# A table of volume per atom and density for crystals that contain indium

What follows is a table of 11 crystals that contain indium together with their volume per atom and density. The values are not measured but calculated, using PBEsol as implemented in the unnamed code. Of the quantities in the table, only the mean atomic mass is not a calculated result, being given by the formula of each crystal.

| crystal | mean atomic mass (u) | volume per atom (Å³) | density (g/cm³) |
|---|---|---|---|
| InMoSbO6 (P2_12_12) | 47.61 | 13.7 | 5.8 |
| MgIn2N2 (R-3m) | 56.39 | 14.4 | 6.5 |
| GaIn7N8 (P3m1) | 61.59 | 14.9 | 6.9 |
| Zn3In2Au3 (P1) | 127.09 | 18.0 | 11.7 |
| Li4ScIn2 (R3m) | 43.19 | 19.1 | 3.7 |
| SrZnIn3 (I4mm) | 99.49 | 25.2 | 6.5 |
| GaInAs2 (P-4m2) | 83.60 | 25.3 | 5.5 |
| InAs (wurtzite) | 94.87 | 28.2 | 5.6 |
| GaIn (zinc blende) | 92.27 | 29.4 | 5.2 |
| InSe (P3m1) | 96.90 | 29.7 | 5.4 |
| InCl3 (ReO3 type) | 55.29 | 31.8 | 2.9 |

The density broadly moves against the volume per atom, so that crystals whose volume per atom is larger tend to have a density that is lower. Compare Zn3In2Au3 and InMoSbO6. Although the volume per atom of Zn3In2Au3 is larger (18.0 Å³ against 13.7 Å³), its density (11.7 g/cm³) is higher than the 5.8 g/cm³ of InMoSbO6. That Zn3In2Au3 is denser than InMoSbO6 despite its larger volume per atom follows from the heavier atoms of Zn3In2Au3. Their mean mass is 127.09 u, compared with 47.61 u for InMoSbO6, and because density equals mean atomic mass over volume per atom, this is the whole reason. Of the crystals listed, InCl3 has the largest volume per atom, 31.8 Å³, and InMoSbO6 the smallest, at 13.7 Å³.